## Table: density of states near the Fermi level, Fermi velocity and formation energy of crystals of two elements

Using VASP 6.6.1 at the PBE level, we calculated the density of states near the Fermi level, Fermi velocity and formation energy of 13 crystals of two elements. The values are listed below. Unlike the other columns, the mean atomic mass was not calculated. It is fixed by the formula of each crystal.

| crystal | structure | mean atomic mass (u) | DOS within 0.2 eV of the Fermi level (states/eV per atom) | mean Fermi velocity (×10⁵ m/s) | formation energy (eV/atom) |
|---|---|---|---|---|---|
| TiMo | CsCl type | 71.9 | 1.788 | 4.048 | -0.03 |
| TiW | P4/mmm | 115.9 | 1.178 | 3.899 | 0.15 |
| RuMo | P4/mmm | 98.5 | 1.101 | 5.795 | 0.06 |
| RhRu3 | R-3m | 101.5 | 1.090 | 5.481 | 0.07 |
| TiAl | P-3m1 | 37.4 | 0.774 | 3.655 | -0.15 |
| HfIr3 | Cu3Au type | 188.8 | 0.711 | 4.844 | -0.80 |
| Cu3Ru | Pmmm | 72.9 | 0.710 | 4.063 | 0.21 |
| WMo | Cmme | 139.9 | 0.553 | 7.197 | 0.00 |
| MnGa | P4/mmm | 62.3 | 0.479 | 5.082 | -0.14 |
| Al2Pd | antifluorite | 53.5 | 0.390 | 10.520 | -0.61 |
| AgAs2 | I4/mmm | 85.9 | 0.325 | 10.034 | 0.24 |
| MgZn | WC type | 44.8 | 0.318 | 11.155 | -0.02 |
| Cu2H | C2/m | 42.7 | 0.162 | 9.283 | 0.12 |

For this set of crystals, the formation energy neither rises nor falls consistently with the mean atomic mass. Of the crystals in the table, AgAs2 has the highest formation energy (0.24 eV/atom) and HfIr3 the lowest formation energy (-0.80 eV/atom).